Below are the density and lattice parameter c of 9 crystals of space group P6/mmm. All values come from calculations with LDA in ABINIT.

```
crystal  density (g/cm³)  c (Å)
YB2                  5.3   3.80
YSi2                 4.4   3.85
YGa2                 6.5   4.00
CaZn5                6.4   4.08
SrZn5                6.8   4.11
SrPd5                9.8   4.32
CaPd5                9.3   4.34
CaPt5               16.2   4.35
SrAg5                8.7   4.53
```

With 4.53 Å, the lattice parameter c of SrAg5 is the largest in the table. The lattice parameter c of YB2, 3.80 Å, is the smallest. The lattice parameter c mostly follows the density: crystals with a higher density generally show a larger lattice parameter c. An exception can be seen in SrPd5 and SrAg5. With a density of 9.8 g/cm³ against 8.7 g/cm³, SrPd5 has the higher density, and still its lattice parameter c is smaller: 4.32 Å against 4.53 Å for SrAg5. If we take only the 3 crystals that contain yttrium, the mean lattice parameter c is 3.88 Å. The crystals outside this group give a mean of 4.29 Å.

With LDA, the calculated volumes are usually slightly too small, so the densities come out slightly too high.